Below are the change in volume per atom and distance to the site's neighbours for 9 point defects in crystals that contain lithium, calculated with optB88-vdW as implemented in SIESTA 5.4.2.

```
crystal    crystal structure                      defect  change in volume (%)  mean distance to neighbours (Å)
LiCoO2                P4/mmm                     12.5% F                 2.191                            2.064
LiH2N                    I-4  Zn-doped, cell of 32 atoms                 9.311                            2.072
Li2MnCoP2              P-4m2  Zn-doped, cell of 48 atoms                 0.690                            2.417
Li3NbS4                P-43m  Ag-doped, cell of 32 atoms                -0.242                            2.603
Li2ZnCl4              spinel  Se-doped, cell of 28 atoms                 1.590                            2.627
Ba2LiInO4             P4/mmm                      25% La                 0.107                            2.789
Li3Zn                  Fm-3m  Bi-doped, cell of 32 atoms                 2.404                            2.852
RbLiS                 P4/nmm  Sb-doped, cell of 24 atoms                 5.375                            2.855
Li2AgP              P6_3/mmc                    6.25% Cd                 1.304                            2.944
```

In this table the change in volume per atom and the distance to the site's neighbours show no clear relation to each other. The change in volume per atom spans from -0.242 % for Ag-doped Li3NbS4 up to 9.311 % for Zn-doped LiH2N.